Listed are 9 crystals of four elements with their minimum direct gap and volume per atom, as calculated by r2SCAN+rVV10 in the unnamed code. The mean atomic mass is not a result of the calculations but follows from the formula.

```
crystal,structure,minimum direct gap (eV),mean atomic mass (u),volume per atom (Å³)
CaHfAl2O6,R32,4.565,37,9.70
Li2VBiO6,R3,1.615,37,10.82
MgZn2Sn3O6,P3m1,1.081,51,15.75
ZnIn2SnO6,R3,1.944,51,11.94
TaAlPb2O6,Amm2,1.890,72,12.13
TaSn2BiO6,Pmm2,2.000,72,16.03
SrHf2PbO6,Imm2,4.123,75,13.68
NbPb2BiO6,Amm2,2.114,81,16.52
Ge3SnTe2Se2,Pm,0.895,94,26.98
```

Crystals with a larger volume per atom tend to have a higher mean atomic mass as well, though not without exceptions. An exception is seen for MgZn2Sn3O6 and TaAlPb2O6: MgZn2Sn3O6 has the larger volume per atom of the two (15.75 Å³ against 12.13 Å³), yet its mean atomic mass is lower (51 u against 72 u). Averaged over the 4 crystals that contain tin, the volume per atom is 17.68 Å³. For the remaining crystals the average is 12.57 Å³.